The table lists the volume per atom and maximum zone-centre phonon frequency without LO shift of 8 crystals with the cubic perovskite structure. All values were calculated with r2SCAN in the unnamed code.

```
crystal  volume per atom (Å³)  max. phonon at Γ, no LO shift (cm⁻¹)
YAlO3                    10.0                                   790
CaSnO3                   13.0                                   758
SrSiO3                    9.8                                   635
SrZrO3                   14.3                                   565
RbCaF3                   17.6                                   417
BaLiF3                   12.6                                   380
CsCaF3                   18.4                                   370
BaZrS3                   25.5                                   326
```

Crystals with a higher maximum zone-centre phonon frequency without LO shift mostly have a smaller volume per atom. Compare SrZrO3 with BaLiF3. The maximum zone-centre phonon frequency without LO shift is higher for SrZrO3 (565 cm⁻¹ against 380 cm⁻¹). The volume per atom is larger for SrZrO3 (14.3 Å³ against 12.6 Å³). This runs against the tendency.